### A table of distance to the site's neighbours and maximum gap near the Fermi level for point defects in crystals that contain molybdenum

The following table gives calculated values for the distance to the site's neighbours and maximum gap near the Fermi level of 11 point defects in crystals that contain molybdenum. The calculations were carried out in VASP 6.6.1 with r2SCAN+D3(BJ).

```
crystal     crystal structure                      defect  mean distance to neighbours (Å)  max. gap near the Fermi level (eV)
WMoSe2S2                   Pm                     12.5% P                             2.39                               0.343
Mo4Se5S3                   Cm                       10% P                             2.39                               0.394
Mo2TeS3                  P3m1  Se-doped, cell of 24 atoms                             2.51                               0.413
WMo3Se2S6                Pmm2  Bi-doped, cell of 24 atoms                             2.86                               0.562
WMoS4                   P-6m2  In-doped, cell of 24 atoms                             2.54                               0.568
Mo4TeSe3S4                 Pm                    12.5% Nb                             2.47                               0.598
W2Mo2Se3S5               P3m1                    11.1% Sb                             2.77                               0.622
WMoSe4                  P-6m2  As-doped, cell of 24 atoms                             2.52                               0.625
Mo4Se7S                  P3m1   W-doped, cell of 36 atoms                             2.52                               0.678
WMo3S8                   Imm2  Cr-doped, cell of 24 atoms                             2.33                               0.734
W3MoSe8                 P-6m2  Sb-doped, cell of 36 atoms                             2.74                               0.743
```

In this table, maximum gap near the Fermi level and distance to the site's neighbours show no clear relation to each other. The distance to the site's neighbours ranges from 2.33 Å for Cr-doped WMo3S8 to 2.86 Å for Bi-doped WMo3Se2S6.